# Arsenic vacancies in crystals that contain phosphorus: outward shift of the neighbours and maximum shift of a host atom

The table lists outward shift of the neighbours and maximum shift of a host atom for 11 arsenic vacancies in crystals that contain phosphorus, calculated with PBEsol in VASP 6.6.1.

| crystal | crystal structure | defect | mean outward shift of neighbours (Å) | max. shift of a host atom (Å) |
|---|---|---|---|---|
| Ga4SbAs2P | Pmm2 | As vacancy (site 2 of 2), cell of 31 atoms | -0.503 | 0.77 |
| In6As5P | Cm | As vacancy (site 2 of 5), cell of 23 atoms | -0.136 | 0.69 |
| Ga3In3As5P | Pmm2 | As vacancy (site 2 of 3), cell of 23 atoms | -0.136 | 0.57 |
| Al6As5P | P3m1 | As vacancy (site 4 of 5), cell of 47 atoms | -0.250 | 0.54 |
| Ga6As5P | P3m1 | As vacancy (site 1 of 5), cell of 35 atoms | -0.320 | 0.47 |
| AlGaAsP | Pmm2 | As vacancy, cell of 31 atoms | -0.282 | 0.45 |
| Al4AsP3 | Cm | As vacancy, cell of 31 atoms | -0.256 | 0.45 |
| Ga5As2P3 | R3m | As vacancy (site 1 of 2), cell of 29 atoms | -0.299 | 0.43 |
| Al5As3P2 | Imm2 | As vacancy (site 2 of 2), cell of 29 atoms | -0.285 | 0.43 |
| Ga5As4P | R3m | As vacancy (site 1 of 4), cell of 29 atoms | -0.286 | 0.38 |
| ZnSnAsP | P3m1 | As vacancy, cell of 35 atoms | -0.176 | 0.34 |

No clear connection between maximum shift of a host atom and outward shift of the neighbours is apparent here.